### Minimum direct gap, volume per atom and density of crystals that contain oxygen

The minimum direct gap, volume per atom and density given here for 9 crystals that contain oxygen were obtained by calculation, using rVV10 as implemented in the unnamed plane-wave code. The mean atomic mass needs no calculation. It is given by the formula of each crystal.

| crystal | minimum direct gap (eV) | volume per atom (Å³) | mean atomic mass (u) | density (g/cm³) |
|---|---|---|---|---|
| Ag2TeO3 (Pma2) | 1.74 | 16.15 | 65 | 6.705 |
| H10C14SNO (P2_1/c) | 1.28 | 9.84 | 9 | 1.503 |
| RuC3Br2O3 (C2/m) | 2.08 | 19.26 | 38 | 3.303 |
| TeH5C9ClO (P-1) | 0.83 | 11.97 | 17 | 2.384 |
| MgMn2O8 (P-3m1) | 1.59 | 13.76 | 24 | 2.877 |
| LuNbSiGeO8 (I-4m2) | 2.97 | 11.67 | 41 | 5.889 |
| PdN2O6 (P2_1/c) | 1.40 | 12.30 | 26 | 3.457 |
| Ba2TiSnO6 (P4/mmm) | 1.91 | 13.90 | 54 | 6.418 |
| Sr2ZrHfO6 (Amm2) | 3.86 | 14.53 | 54 | 6.181 |

Looking at the minimum direct gap and the mean atomic mass side by side, the two tend to rise together. LuNbSiGeO8 and Ag2TeO3 go against this tendency. The minimum direct gap of LuNbSiGeO8 (2.97 eV) is larger than that of Ag2TeO3 (1.74 eV), yet its mean atomic mass (41 u) is lower than the mean atomic mass of Ag2TeO3 (65 u).